Data brief: ionisation energy, band gap and electron affinity of sheets that contain bromine

This brief records the ionisation energy, band gap and electron affinity calculated for 6 sheets that contain bromine. All values came from HSE06@PBE calculations run in GPAW. The geometries came from an earlier relaxation with r2SCAN.

```
crystal   ionisation energy (eV)  band gap (eV)  electron affinity (eV)
InBr3                      8.156            4.2                    4.00
HgBr2                      7.807            3.3                    4.53
Mg2Br3Cl                   7.534            4.8                    2.77
Cd2PbBr6                   7.535            4.2                    3.30
PbBr2                      7.564            3.5                    4.02
BiBr3                      7.770            3.8                    3.99
```

In general, the band gap was smaller where the electron affinity was larger. InBr3 (electron affinity 4.00 eV, band gap 4.2 eV) and BiBr3 (electron affinity 3.99 eV, band gap 3.8 eV) did not fit: the crystal with the larger electron affinity had the larger band gap. The electron affinity was largest for HgBr2, with 4.53 eV, and smallest for Mg2Br3Cl, with 2.77 eV.